## Density of states near the Fermi level and distance to the site's neighbours of selected titanium-doped crystals that contain palladium

The table lists the density of states near the Fermi level and distance to the site's neighbours of 6 titanium-doped crystals that contain palladium, calculated at the PBEsol level with the unnamed plane-wave code.

```
crystal  crystal structure                                                                defect  DOS within 0.4 eV of the Fermi level (states/eV per atom)  mean distance to neighbours (Å)
Pd                     fcc                                            Ti-doped, cell of 27 atoms                                                        1.4                           2.7073
V3Pd                 Pm-3n                                            Ti-doped, cell of 32 atoms                                                        1.3                           2.7897
CaPd5               P6/mmm  Ti-doped, +1.6% biaxial strain in the (0001) plane, cell of 36 atoms                                                        0.9                           3.2819
ZrPdAs               P-62m                                            Ti-doped, cell of 27 atoms                                                        0.6                           2.8954
MnPd2                 Pnma                                            Ti-doped, cell of 24 atoms                                                        0.5                           2.7235
TaPd3               I4/mmm                                            Ti-doped, cell of 36 atoms                                                        0.4                           2.7621
```

Of all entries, Ti-doped Pd shows the highest density of states near the Fermi level, 1.4 states/eV per atom, whereas the density of states near the Fermi level of Ti-doped TaPd3, 0.4 states/eV per atom, is the lowest. A comparison of the distance to the site's neighbours with the density of states near the Fermi level yields no discernible pattern across this set. A similar distance to the site's neighbours does not imply a similar density of states near the Fermi level, as the case of Ti-doped Pd (2.7073 Å, 1.4 states/eV per atom) and Ti-doped MnPd2 (2.7235 Å, 0.5 states/eV per atom) shows.